# Calculated electron affinity, minimum direct gap and ionisation energy of films that contain aluminium

Here we present electron affinity, minimum direct gap and ionisation energy for 11 films that contain aluminium, all calculated with HSE03 in VASP. All structures had been relaxed with r2SCAN before these calculations.

```
crystal           crystal structure    film  electron affinity (eV)  minimum direct gap (eV)  ionisation energy (eV)
Al2InSb3(010)                  Imm2   6.7 Å                     4.7                     1.01                   5.073
Al2In3As5(11-20)                R3m   6.3 Å                     4.5                     1.07                   5.422
AlSiP3(001)                    Pnma  12.1 Å                     4.5                     1.08                   5.357
Sc3AlN4(010)                   C2/m   4.6 Å                     2.8                     1.13                   3.909
Sc4AlN5(010)                   Immm   8.9 Å                     2.8                     1.24                   4.080
AlGaPN(11-20)                  P3m1   8.7 Å                     4.0                     1.35                   5.301
AlGa2B3N6(010)                   Cm   4.3 Å                     3.9                     1.66                   5.523
AlP(110)                zinc blende  17.4 Å                     4.4                     2.10                   6.059
Al3GaInP5(11-20)                R3m   7.8 Å                     4.0                     2.13                   5.903
Al2Ga3As5(100)                I-4m2   4.0 Å                     3.5                     2.33                   5.747
AlGaIn3P5(11-20)                R3m   4.0 Å                     3.5                     2.65                   5.934
```

In this set, the ionisation energy spans 3.909 eV (Sc3AlN4(010)) to 6.059 eV (AlP(110)). As a general tendency, the minimum direct gap is larger in crystals whose ionisation energy is higher. Al2In3As5(11-20) and Sc4AlN5(010) go against this trend: Al2In3As5(11-20) has the higher ionisation energy of the two (5.422 eV against 4.080 eV), yet its minimum direct gap is smaller (1.07 eV against 1.24 eV).